The following table reports calculated elastic constant C33, transverse speed of sound and longitudinal speed of sound for 9 crystals of space group P-6m2 that contain tin. The calculations were made with PET-OMAD-S, and UPET 0.3.1 was used throughout.

| crystal | C33 (GPa) | transverse speed of sound (km/s) | longitudinal speed of sound (km/s) |
|---|---|---|---|
| Ta6AlSnC4 | 311.01 | 2.64 | 4.99 |
| Zr4AlSn | 213.77 | 2.73 | 5.03 |
| Ti6ZnSn | 204.94 | 3.31 | 5.86 |
| Cu3AuSn4 | 151.36 | 1.89 | 3.72 |
| InAg3Au3Sn | 148.91 | 1.24 | 3.18 |
| Au2SnBi | 136.10 | 1.26 | 2.97 |
| Cd3Sn3B2C2 | 129.45 | 2.13 | 4.29 |
| SiSn | 119.34 | 2.56 | 4.61 |
| Sn2SbBr | 56.36 | 1.30 | 2.91 |

Crystals with a higher longitudinal speed of sound tend, on the whole, to have a higher elastic constant C33 as well. The tendency does not hold for SiSn and InAg3Au3Sn. With a longitudinal speed of sound of 4.61 km/s, SiSn lies above InAg3Au3Sn at 3.18 km/s, yet the elastic constant C33 of SiSn is lower, with 119.34 GPa against 148.91 GPa. Ti6ZnSn and Ta6AlSnC4 also run counter to the general trend: with 5.86 km/s against 4.99 km/s, Ti6ZnSn has the higher longitudinal speed of sound, while its elastic constant C33 (204.94 GPa) is lower than that of Ta6AlSnC4 (311.01 GPa).